Using the unnamed code with rVV10, the gap between filled and empty levels and maximum shift of a host atom were calculated for 10 point defects in crystals that contain tin, and the results are gathered in the table.

<table>
<tr><th>crystal</th><th>crystal structure</th><th>defect</th><th>gap between filled and empty levels (eV)</th><th>max. shift of a host atom (Å)</th></tr>
<tr><td>GeSnSe2</td><td>Pmn2_1</td><td>Sn-on-Ge antisite, cell of 32 atoms</td><td>0.68</td><td>0.129</td></tr>
<tr><td>GeSnSb4Te8</td><td>R-3m</td><td>Sb-on-Te antisite (site 1 of 4), cell of 42 atoms</td><td>0.00</td><td>0.134</td></tr>
<tr><td>TiSnSe4</td><td>P3m1</td><td>Se vacancy (site 3 of 4), cell of 23 atoms</td><td>0.00</td><td>0.171</td></tr>
<tr><td>Ge3SnSe3S</td><td>Pm</td><td>Sn vacancy, cell of 31 atoms</td><td>0.00</td><td>0.223</td></tr>
<tr><td>SnPbO2</td><td>Pmm2</td><td>O vacancy (next to 1 Pb and 3 Sn), cell of 23 atoms</td><td>0.16</td><td>0.237</td></tr>
<tr><td>SnPS3</td><td>Pc</td><td>S vacancy (site 3 of 6), cell of 39 atoms</td><td>1.72</td><td>0.243</td></tr>
<tr><td>SnS</td><td>Pnma</td><td>Sn-on-S antisite, cell of 32 atoms</td><td>0.00</td><td>0.329</td></tr>
<tr><td>SnSe</td><td>Pnma</td><td>Se vacancy, cell of 31 atoms</td><td>0.36</td><td>0.452</td></tr>
<tr><td>GeSnTeSe</td><td>Pm</td><td>Te-on-Sn antisite (next to 2 Se and 1 Te), cell of 32 atoms</td><td>0.02</td><td>0.465</td></tr>
<tr><td>SnO</td><td>Pmn2_1</td><td>H interstitial, +2.4% biaxial strain in the (010) plane, cell of 33 atoms</td><td>0.03</td><td>1.079</td></tr>
</table>

The largest maximum shift of a host atom in the table belongs to the H interstitial in SnO (1.079 Å), and the smallest to the Sn-on-Ge antisite in GeSnSe2 (0.129 Å). Within this table, the gap between filled and empty levels and the maximum shift of a host atom show no clear relation to each other.